### Mean nearest-neighbour distance, density and formation energy of crystals that contain zinc

Listed below are 13 crystals that contain zinc with their mean nearest-neighbour distance, density and formation energy, as computed with MACE-MPA-0 in MACE. The mean atomic mass given in the table derives from the formula alone.

```
crystal,structure,mean atomic mass (u),mean nearest-neighbour distance (Å),density (g/cm³),formation energy (eV/atom)
ZnCuTeS,R3m,72.15,2.37,5.2,-0.38
BaZnCd2O4,P4/mmm,61.44,2.30,6.5,-1.23
Zn7Se5S2,R3m,65.47,2.43,4.8,-0.74
Zn3Al6In,P1,47.29,2.71,4.5,0.08
Mg6ZnCdS8,P-1,36.26,2.60,3.3,-1.18
Zn4S3O,P-43m,46.71,2.16,4.3,-0.94
CaZnO2,Cm,34.36,2.05,3.9,-2.23
MgZr2ZnO6,Cm,36.81,2.07,5.3,-2.86
Zn3PbTe2Se2,Pm,102.06,2.63,5.6,-0.47
ZnAl3GaCdO8,P-1,32.60,1.89,5.1,-2.32
ZnPtSe2,P-3m1,104.60,2.71,8.8,-0.18
MgSc4ZnO8,F-43m,28.39,2.07,3.8,-3.24
ZnCdO2,Cmmm,52.45,2.05,5.7,-1.32
```

Crystals with a larger mean nearest-neighbour distance generally have a higher formation energy as well. Mg6ZnCdS8 and ZnCuTeS are one exception. Mg6ZnCdS8 has the larger mean nearest-neighbour distance of the two, 2.60 Å compared with 2.37 Å, while its formation energy, −1.18 eV/atom, is lower than that of ZnCuTeS, −0.38 eV/atom. Zn3Al6In has the highest formation energy in the table, 0.08 eV/atom. The lowest value, −3.24 eV/atom, belongs to MgSc4ZnO8. Although their mean nearest-neighbour distance is almost equal, 2.07 Å for MgSc4ZnO8 and 2.05 Å for ZnCdO2, the two differ clearly in formation energy: −3.24 eV/atom against −1.32 eV/atom.